**Product of resistivity and mean free path and mean nearest-neighbour distance of crystals that contain aluminium**

The table below lists the product of resistivity and mean free path and mean nearest-neighbour distance of 12 crystals that contain aluminium, all calculated with r2SCAN in the unnamed plane-wave code.

```
crystal,resistivity × mean free path (×10⁻¹⁶ Ω m²),mean nearest-neighbour distance (Å)
Ti2AlAg (P3m1),24.15,2.78
Al3CuRu2 (Cmmm),16.18,2.54
Al2Mo (P4/mmm),15.76,2.66
Ti2AlN (R-3m),14.93,2.27
AlIr2W (P4/mmm),13.78,2.63
AlCuIr2 (P3m1),9.97,2.59
AlCuAgIr (P3m1),9.57,2.57
AlCuRh2 (Pmm2),9.50,2.57
Al2Ni3Cu (P4/mmm),8.48,2.45
NbAlRh2 (P4/mmm),8.41,2.62
Al3Ni2Rh (P-3m1),8.08,2.51
AlMo (Cmmm),7.59,2.69
```

- Reading down the product of resistivity and mean free path column, Ti2AlAg has the largest value at 24.15 ×10⁻¹⁶ Ω m², and AlMo has the smallest at 7.59 ×10⁻¹⁶ Ω m².
- Plotting product of resistivity and mean free path against mean nearest-neighbour distance for this table would show a scatter without a clear trend.
- If we pick out the 3 crystals that contain rhodium, their mean product of resistivity and mean free path is 8.66 ×10⁻¹⁶ Ω m², compared with 13.38 ×10⁻¹⁶ Ω m² for the remaining ones.